Calculations with rVV10 in VASP 6.6.1 gave the band gap and formation energy of 7 crystals with the zinc-blende structure, which are listed in the table. No calculation was needed for the mean atomic mass, which followed from the formula.

| crystal | mean atomic mass (u) | band gap (eV) | formation energy (eV/atom) |
|---|---|---|---|
| AlN | 20.49 | 3.44 | -1.5183 |
| BN | 12.41 | 4.66 | -1.2571 |
| ZnS | 48.72 | 1.77 | -0.9176 |
| AlSb | 74.37 | 1.03 | -0.1750 |
| GeS | 52.34 | 0.00 | -0.1126 |
| InN | 64.41 | 0.00 | 0.0323 |
| GeTe | 100.11 | 0.00 | 0.1507 |

In most pairs of crystals, the one with the larger band gap had the lower formation energy. An example that did not follow was BN against AlN. The band gap was 4.66 eV for BN and 3.44 eV for AlN, yet the formation energy of BN (-1.2571 eV/atom) was higher than that of AlN (-1.5183 eV/atom). The formation energy was highest for GeTe and lowest for AlN, with values of 0.1507 eV/atom and -1.5183 eV/atom.